For this entry we calculated the elastic constant C44 and transverse speed of sound of 11 crystals that contain tellurium, using PBE as implemented in VASP.

```
crystal	C44 (GPa)	transverse speed of sound (km/s)
HgTe (P3_221)	11.5	1.0
HgTe (rock salt)	13.7	1.3
CdHg2Te2Se (P3m1)	11.4	1.4
ZnCd2Te2S (P3m1)	13.5	1.5
Cd3Te2Se (P3m1)	11.9	1.6
ZnCd2Te3 (P3m1)	13.4	1.7
ZnGaInTe4 (I-4)	19.1	1.7
Zn2TeSe (P3m1)	19.7	2.1
Zn4CdTe2S3 (R3m)	19.2	2.2
ZnBeTeSe (P3m1)	26.5	2.5
TiRuTe (half-Heusler)	53.2	2.6
```

The elastic constant C44 ranges from 11.4 GPa for CdHg2Te2Se up to 53.2 GPa for TiRuTe. If you sort by transverse speed of sound, you will see the elastic constant C44 climb along with it for most of the crystals, though not for every one. An exception to watch for is Cd3Te2Se. Its transverse speed of sound of 1.6 km/s is above the 1.3 km/s of HgTe (rock salt), and still its elastic constant C44 (11.9 GPa) is lower than that of HgTe (rock salt) (13.7 GPa).